**Volume per atom and density for a set of crystals that contain lead**

The table lists the volume per atom and density of 16 crystals that contain lead, calculated with PET-OMat-S in UPET 0.3.1.

| crystal | volume per atom (Å³) | density (g/cm³) |
|---|---|---|
| Ba2Hf3PbO9 (P4/mmm) | 14.66 | 8.767 |
| Sn4PbSe5 (I4/mmm) | 28.27 | 6.326 |
| SnPbTe2 (Pmma) | 34.77 | 6.939 |
| Li2TlPb (Heusler) | 21.91 | 8.061 |
| HfPbO4 (P-4m2) | 12.44 | 10.001 |
| Sr4PdPb (Pmn2_1) | 37.36 | 4.919 |
| SnPb4Se4S (C2/m) | 28.98 | 7.422 |
| HfTiPb2O6 (P4/mmm) | 13.46 | 9.086 |
| Ag2SnPbS4 (C2/m) | 21.51 | 6.463 |
| Al2Pb (antifluorite) | 27.59 | 5.240 |
| GePbC (P3m1) | 20.55 | 7.862 |
| PbSbO3 (cubic perovskite) | 14.93 | 8.384 |
| SiGe6Pb (Amm2) | 25.66 | 5.429 |
| LiAlAuPb (F-43m) | 21.17 | 8.590 |
| Cd2Pb (antifluorite) | 30.72 | 7.783 |
| Si3Pb (P-4m2) | 24.95 | 4.849 |

A larger volume per atom generally goes with a lower density, although not in every case. SnPbTe2 and Si3Pb run against this tendency. SnPbTe2 has the larger volume per atom of the two (34.77 Å³ against 24.95 Å³), yet its density is higher (6.939 g/cm³ against 4.849 g/cm³). SnPbTe2 has the larger volume per atom, yet it is the denser of the two. Its atoms are heavier on average, with a mean atomic mass of 145.28 u against 72.86 u for Si3Pb. Since density is the mean atomic mass divided by the volume per atom, this accounts for the difference. The comparison of Cd2Pb with SiGe6Pb also departs from the tendency. The volume per atom is 30.72 Å³ for Cd2Pb and 25.66 Å³ for SiGe6Pb, so it is larger for Cd2Pb. The density of Cd2Pb, 7.783 g/cm³, is nonetheless higher than the 5.429 g/cm³ obtained for SiGe6Pb. The comparison of Cd2Pb and SiGe6Pb shows that volume per atom alone does not set the density. Cd2Pb has the larger volume per atom but the heavier atoms, at 144.01 u against 83.88 u. Since density is mean atomic mass over volume per atom, the difference in mass decides the outcome.